For 18 crystals of space group R3m that contain phosphorus, I calculated the density and Poisson's ratio with PET-MAD-S 1.6, using UPET. The values are collected below.

| crystal | density (g/cm³) | Poisson's ratio |
|---|---|---|
| AlB6P7 | 2.9 | 0.1888 |
| B2PN | 3.1 | 0.2087 |
| GaBAsP | 4.6 | 0.2108 |
| Ga5Sb3P2 | 5.1 | 0.2482 |
| Al7As6P | 3.5 | 0.2558 |
| Ga3In2P5 | 4.4 | 0.2621 |
| InBP2 | 4.3 | 0.2637 |
| ZnSiAsP | 4.1 | 0.2711 |
| Al5Sb3P2 | 3.6 | 0.2713 |
| Al3In4P7 | 3.8 | 0.2807 |
| Ga2In2Sb3P | 5.3 | 0.2841 |
| Au4PbP10 | 7.0 | 0.2846 |
| GaIn6P7 | 4.6 | 0.2935 |
| AlIn6P7 | 4.4 | 0.2944 |
| Al2In3Sb4P | 4.9 | 0.2963 |
| Rb2K2ZnP2 | 2.5 | 0.3041 |
| Rb3KZnP2 | 2.7 | 0.3209 |
| Cu2PBr | 5.1 | 0.3858 |

AlB6P7 shows the lowest Poisson's ratio (0.1888), and Cu2PBr the highest (0.3858). The Poisson's ratio and the density vary largely independently of each other in these data. For the 4 crystals that contain boron, the Poisson's ratio averages 0.2180. The remaining crystals average 0.2895. Al3In4P7 and Au4PbP10 have nearly the same Poisson's ratio (0.2807 and 0.2846), but clearly different densities (3.8 g/cm³ and 7.0 g/cm³).